This entry gives lattice parameter a and density for 11 crystals of space group I-4m2 that contain carbon. The values come from PBE calculations in CP2K. With PBE, expect slightly large volumes and slightly low densities compared with measurement.

<table>
<tr><th>crystal</th><th>a (Å)</th><th>density (g/cm³)</th></tr>
<tr><td>GePb3C2</td><td>4.01</td><td>8.201</td></tr>
<tr><td>Si4PbC5</td><td>3.22</td><td>5.288</td></tr>
<tr><td>Ge5C</td><td>3.80</td><td>5.258</td></tr>
<tr><td>Zr2Ge2SnC</td><td>4.03</td><td>5.234</td></tr>
<tr><td>Si4Ge2PbC3</td><td>3.52</td><td>5.145</td></tr>
<tr><td>HfSi4Ge2C3</td><td>3.42</td><td>5.115</td></tr>
<tr><td>HfSi4C5</td><td>3.18</td><td>5.063</td></tr>
<tr><td>Si4SnC5</td><td>3.19</td><td>4.185</td></tr>
<tr><td>Si5Ge2C3</td><td>3.35</td><td>3.775</td></tr>
<tr><td>Si3GeC2</td><td>3.28</td><td>3.734</td></tr>
<tr><td>TiSi2C3</td><td>3.16</td><td>3.400</td></tr>
</table>

The largest lattice parameter a is that of Zr2Ge2SnC, at 4.03 Å. The smallest lattice parameter a is that of TiSi2C3, at 3.16 Å. A higher density mostly goes with a larger lattice parameter a in this table.

An example that breaks the trend is Si4PbC5, whose density of 5.288 g/cm³ is higher than the 5.145 g/cm³ of Si4Ge2PbC3, but whose lattice parameter a of 3.22 Å is smaller than the 3.52 Å of Si4Ge2PbC3. Mean lattice parameter a: 3.29 Å for the 8 crystals that contain silicon, 3.95 Å for the rest. For Si4PbC5 and Zr2Ge2SnC, the density is close (5.288 g/cm³, 5.234 g/cm³). The lattice parameter a is 3.22 Å for Si4PbC5 and 4.03 Å for Zr2Ge2SnC.